Calculations with PBE in VASP 6.6.1 gave the lattice parameter a and density shown here. The table contains 9 crystals with the antifluorite structure. Unlike the other columns, the mean atomic mass is fixed by the formula.

```
crystal  a (Å)  density (g/cm³)  mean atomic mass (u)
Ta2H      5.52             14.3                 121.0
Mn2Ni     5.68              6.1                  56.2
Hf2C      5.71             13.2                 123.0
Ti2In     6.44              5.2                  70.2
Zr2Ta     6.60              8.4                 121.1
Sn2As     7.07              5.9                 104.1
Ba2S      7.61              4.6                 102.2
K2Pt      7.68              4.0                  91.1
Ca2Sc     8.05              1.6                  41.7
```

- A larger lattice parameter a tends to go with a lower density. The rule does not hold for every pair.
- Hf2C and Mn2Ni form an exception. The lattice parameter a of Hf2C is 5.71 Å, against 5.68 Å for Mn2Ni. The density of Hf2C is 13.2 g/cm³, which is higher than the 6.1 g/cm³ of Mn2Ni.
- Mn2Ni and Hf2C agree closely in lattice parameter a, with 5.68 Å and 5.71 Å. They differ clearly in density, with 6.1 g/cm³ and 13.2 g/cm³.